## Density and lattice parameter a of crystals of space group P3_121: calculated values

The table lists the density and lattice parameter a of 6 crystals of space group P3_121, which I calculated with CHGNet 0.3.0 in the chgnet package. I list the mean atomic mass for reference. It comes from the formula, not from the calculations.

```
crystal  mean atomic mass (u)  density (g/cm³)  a (Å)
SiO2                    20.03             2.41  5.091
AlPO4                   20.33             2.42  5.093
GaPO4                   27.45             3.28  5.067
CO2                     14.67             3.30  4.068
BaZnO2                  58.68             5.53  5.972
CdTe                   120.00             6.12  4.549
```

- The mean atomic mass and the density tend to go together: a higher mean atomic mass mostly comes with a higher density.
- AlPO4 and CO2 go against this. AlPO4 has the higher mean atomic mass of the two (20.33 u against 14.67 u), but its density of 2.42 g/cm³ is lower than the 3.30 g/cm³ of CO2.
- More room per atom explains why AlPO4 is less dense than CO2. Its volume per atom of 13.946 Å³, against 7.388 Å³, more than makes up for its heavier atoms.
- CdTe has the highest density in the table (6.12 g/cm³), and SiO2 has the lowest density (2.41 g/cm³).